We report here the maximum zone-centre phonon frequency without LO shift, density and basal-plane lattice thermal conductivity at 300 K of 6 crystals that contain aluminium, each calculated with PET-OMAD-S in UPET.

| crystal | max. phonon at Γ, no LO shift (cm⁻¹) | density (g/cm³) | basal-plane lattice thermal conductivity at 300 K (W/(m K)) |
|---|---|---|---|
| AlP (wurtzite) | 431.7 | 2.3 | 75.38 |
| AlN (R3m) | 836.1 | 3.2 | 237.97 |
| Al6Sb2AsP3 (P3m1) | 432.6 | 3.4 | 24.07 |
| AlGa2In2P5 (R3m) | 433.2 | 4.1 | 31.05 |
| AlInAsP (R3m) | 411.8 | 4.3 | 30.92 |
| Sc2AlIn2N5 (R-3m) | 648.2 | 6.2 | 8.03 |

Across the table, basal-plane lattice thermal conductivity at 300 K and density broadly move in opposite directions. One departure from this trend involves AlN and AlP: although the basal-plane lattice thermal conductivity at 300 K of AlN is higher (237.97 W/(m K) versus 75.38 W/(m K)), its density, 3.2 g/cm³, is higher than that of AlP, 2.3 g/cm³.